# Density and density of states near the Fermi level of crystals of space group P3m1 that contain ruthenium

The table lists the density and density of states near the Fermi level of 14 crystals of space group P3m1 that contain ruthenium, as calculated with PBEsol in the unnamed plane-wave code. Unlike the other columns, the mean atomic mass follows directly from the formula.

```json
[
  {"crystal": "ZrHfRuN3", "density (g/cm³)": 10.596, "mean atomic mass (u)": 69, "DOS within 0.2 eV of the Fermi level (states/eV per atom)": 0.32},
  {"crystal": "HfNbRu2N4", "density (g/cm³)": 8.995, "mean atomic mass (u)": 66, "DOS within 0.2 eV of the Fermi level (states/eV per atom)": 0.42},
  {"crystal": "Al3CoNiRu", "density (g/cm³)": 6.866, "mean atomic mass (u)": 50, "DOS within 0.2 eV of the Fermi level (states/eV per atom)": 0.46},
  {"crystal": "Ti3Al2RuN2", "density (g/cm³)": 5.251, "mean atomic mass (u)": 41, "DOS within 0.2 eV of the Fermi level (states/eV per atom)": 0.60},
  {"crystal": "RuW3CN3", "density (g/cm³)": 14.534, "mean atomic mass (u)": 88, "DOS within 0.2 eV of the Fermi level (states/eV per atom)": 0.61},
  {"crystal": "RuMo3CN3", "density (g/cm³)": 9.275, "mean atomic mass (u)": 55, "DOS within 0.2 eV of the Fermi level (states/eV per atom)": 0.63},
  {"crystal": "RuMoN2", "density (g/cm³)": 9.419, "mean atomic mass (u)": 56, "DOS within 0.2 eV of the Fermi level (states/eV per atom)": 0.67},
  {"crystal": "IrRu", "density (g/cm³)": 17.781, "mean atomic mass (u)": 147, "DOS within 0.2 eV of the Fermi level (states/eV per atom)": 0.87},
  {"crystal": "AgRhRu2", "density (g/cm³)": 12.084, "mean atomic mass (u)": 103, "DOS within 0.2 eV of the Fermi level (states/eV per atom)": 1.04},
  {"crystal": "CoRu", "density (g/cm³)": 11.127, "mean atomic mass (u)": 80, "DOS within 0.2 eV of the Fermi level (states/eV per atom)": 1.09},
  {"crystal": "AgPt2Ru", "density (g/cm³)": 16.573, "mean atomic mass (u)": 150, "DOS within 0.2 eV of the Fermi level (states/eV per atom)": 1.14},
  {"crystal": "NiRhRu2", "density (g/cm³)": 11.816, "mean atomic mass (u)": 91, "DOS within 0.2 eV of the Fermi level (states/eV per atom)": 1.19},
  {"crystal": "NiRu", "density (g/cm³)": 10.998, "mean atomic mass (u)": 80, "DOS within 0.2 eV of the Fermi level (states/eV per atom)": 1.30},
  {"crystal": "AgRh2Ru", "density (g/cm³)": 12.085, "mean atomic mass (u)": 104, "DOS within 0.2 eV of the Fermi level (states/eV per atom)": 1.34}
]
```

The highest density in the table is found for IrRu (17.781 g/cm³), the lowest for Ti3Al2RuN2 (5.251 g/cm³). A tendency can be seen for the density to be higher in crystals whose mean atomic mass is higher. This does not hold for every pair. AgRhRu2 has a higher mean atomic mass than RuW3CN3 (103 u against 88 u), but a lower density (12.084 g/cm³ against 14.534 g/cm³). The lower density of AgRhRu2 compared with RuW3CN3 comes from the room its atoms take up: 14.2 Å³ per atom, against 10.1 Å³. Its atoms are heavier, but density is the mean atomic mass over the volume per atom, and here the difference in volume dominates.